Calculated mean nearest-neighbour distance and band gap of crystals that contain oxygen

Calculations with PBE in Quantum ESPRESSO 7.5 gave the mean nearest-neighbour distance and band gap of the 20 crystals that contain oxygen in this table.

\begin{tabular}{lrrr}
\hline
crystal & structure & mean nearest-neighbour distance (Å) & band gap (eV) \\
\hline
HfMoPb3O7 & I4mm & 2.173 & 0.0 \\
La2LuScO6 & P4/mmm & 2.218 & 2.3 \\
NaAlO2 & Fd-3m & 2.134 & 1.4 \\
RbLaSn2O6 & P4/mmm & 2.223 & 0.9 \\
Li2PbO2 & C2/c & 1.906 & 2.4 \\
MgCu2SiO4 & P-3m1 & 1.857 & 0.0 \\
TiSiO4 & P2\_1/c & 1.811 & 1.5 \\
Hf2TiNbO8 & P-42m & 1.973 & 0.0 \\
SrAl2SnO6 & P4/mmm & 2.017 & 0.0 \\
Hg2Ir2O7 & Fd-3m & 2.034 & 0.0 \\
Sc2ZrSiO7 & Cmc2\_1 & 1.894 & 2.3 \\
LiLaTi2O6 & I-42m & 2.059 & 2.1 \\
K2WO4 & spinel & 2.073 & 4.8 \\
NbCrO4 & I4\_1md & 1.946 & 0.8 \\
LiMoP2O8 & P3 & 1.591 & 0.0 \\
Sc3Zn2GaO8 & R-3m & 2.044 & 2.9 \\
Mg3Cd5O8 & Pm & 2.076 & 0.6 \\
Mg2SO & P4/mmm & 2.399 & 3.1 \\
TaNbO5 & Cm & 1.886 & 2.2 \\
NbBO4 & I4\_1/amd & 1.576 & 2.6 \\
\hline
\end{tabular}

Sorting by mean nearest-neighbour distance does not sort the crystals by band gap in any clear way.

PBE usually gives band gaps smaller than the measured values.